# Survey of volume per atom, density and formation energy across crystals that contain antimony

Listed below are 8 crystals that contain antimony together with their volume per atom, density and formation energy, each obtained from a PBEsol calculation in VASP 6.6.1.

| crystal | structure | volume per atom (Å³) | density (g/cm³) | formation energy (eV/atom) |
|---|---|---|---|---|
| Sb2O3 | Pccn | 16.2 | 5.984 | -1.4075 |
| ZrSb2O | Cmmm | 23.6 | 6.181 | -0.7362 |
| SrCaCd4Sb4 | C2/m | 28.8 | 6.132 | -0.4739 |
| Al3Ga2SbAs4 | I-4m2 | 24.1 | 4.429 | -0.2966 |
| La2Be3Sb4 | P-6m2 | 28.6 | 5.103 | -0.2426 |
| Ga5SbP6 | P3m1 | 21.4 | 4.234 | -0.2150 |
| In7Sb2As5 | R3m | 30.0 | 5.615 | -0.1388 |
| Al4GaSb5 | Imm2 | 29.2 | 4.473 | -0.1105 |

As a rule, though not without exceptions, the crystals with a higher formation energy are also those with a larger volume per atom. An exception is Ga5SbP6 compared with SrCaCd4Sb4: although the formation energy of Ga5SbP6 is higher (-0.2150 eV/atom against -0.4739 eV/atom), its volume per atom is smaller (21.4 Å³ against 28.8 Å³). Of the crystals listed, In7Sb2As5 has the largest volume per atom, at 30.0 Å³, and Sb2O3 the smallest volume per atom, at 16.2 Å³.